**Results on band gap and ionisation energy for films that contain gallium**

So far, 13 films that contain gallium have been calculated with LDA in GPAW, and their band gap and ionisation energy are listed in the table. These results rest on structures relaxed earlier with r2SCAN.

<table>
<tr><th>crystal</th><th>crystal structure</th><th>film</th><th>band gap (eV)</th><th>ionisation energy (eV)</th></tr>
<tr><td>Al2Ga2AsP3(010)</td><td>Cm</td><td>9.8 Å</td><td>0.91</td><td>5.599</td></tr>
<tr><td>Ga2InSbAs2(11-20)</td><td>P3m1</td><td>6.4 Å</td><td>0.33</td><td>5.151</td></tr>
<tr><td>AlGaInP3(010)</td><td>Cm</td><td>5.9 Å</td><td>0.59</td><td>5.683</td></tr>
<tr><td>Ga2O3(0001)</td><td>R-3c</td><td>4.5 Å</td><td>2.31</td><td>6.412</td></tr>
<tr><td>AlGa2SbAs2(11-20)</td><td>P3m1</td><td>4.1 Å</td><td>1.47</td><td>5.444</td></tr>
<tr><td>Ga3Sb2As(100)</td><td>I-4m2</td><td>8.5 Å</td><td>0.40</td><td>4.782</td></tr>
<tr><td>AlGaSbAs(11-20)</td><td>R3m</td><td>8.3 Å</td><td>0.89</td><td>4.992</td></tr>
<tr><td>GaBN2(11-20)</td><td>P3m1</td><td>7.2 Å</td><td>2.04</td><td>5.526</td></tr>
<tr><td>AgGaS2(110)</td><td>I-42d</td><td>4.1 Å</td><td>2.40</td><td>6.521</td></tr>
<tr><td>GaAlAs2(100)</td><td>Pmn2_1</td><td>12.2 Å</td><td>0.94</td><td>5.328</td></tr>
<tr><td>Ga3AlAs4(11-20)</td><td>P3m1</td><td>10.0 Å</td><td>1.30</td><td>5.312</td></tr>
<tr><td>Ga5As4P(100)</td><td>Imm2</td><td>7.9 Å</td><td>1.02</td><td>5.241</td></tr>
<tr><td>Ga4InP5(010)</td><td>Cm</td><td>3.9 Å</td><td>1.82</td><td>5.768</td></tr>
</table>

With some exceptions, the crystals whose band gap is larger also show a higher ionisation energy. For Ga3AlAs4(11-20) and AlGaInP3(010), things go the other way: Ga3AlAs4(11-20) leads in band gap with 1.30 eV against 0.59 eV, but its ionisation energy is lower, at 5.312 eV compared with 5.683 eV.